## The density, mean nearest-neighbour distance and lattice parameter c of crystals of space group Cc

The table lists the calculated density, mean nearest-neighbour distance and lattice parameter c of 10 crystals of space group Cc, obtained at the Stillinger-Weber level with LAMMPS 22 Jul 2025. Unlike the other columns, the mean atomic mass required no calculation beyond the formula.

```
crystal,density (g/cm³),mean nearest-neighbour distance (Å),mean atomic mass (u),c (Å)
Zn2CdSe3,5.47,2.4814,80.0,7.10
Zn4Te3S,5.38,2.5012,84.5,8.04
Zn4Se3S,4.99,2.4056,66.3,6.86
ZnHg2Te3,7.39,2.6976,141.6,7.75
Cd3Se2S,5.46,2.5620,87.9,7.32
Hg2SeS,8.00,2.5615,128.1,8.08
Zn3CdHgTe5,6.26,2.6756,114.7,7.66
ZnCdHgTe3,6.60,2.6989,126.9,7.77
ZnCd2Te3,5.82,2.7020,112.2,7.78
ZnCd3HgSe5,6.20,2.5444,99.8,7.31
```

Among these crystals, ZnCd2Te3 had the largest mean nearest-neighbour distance, at 2.7020 Å, and Zn4Se3S the smallest, at 2.4056 Å. The mean nearest-neighbour distance and the mean atomic mass tended to go up together in this table. A counterexample came from ZnCd2Te3 and Hg2SeS: with 2.7020 Å the mean nearest-neighbour distance of ZnCd2Te3 was larger than the 2.5615 Å of Hg2SeS, but its mean atomic mass of 112.2 u was lower than 128.1 u. Similar mean nearest-neighbour distances did not mean similar mean atomic masses: Cd3Se2S and Hg2SeS had 2.5620 Å and 2.5615 Å, but 87.9 u and 128.1 u.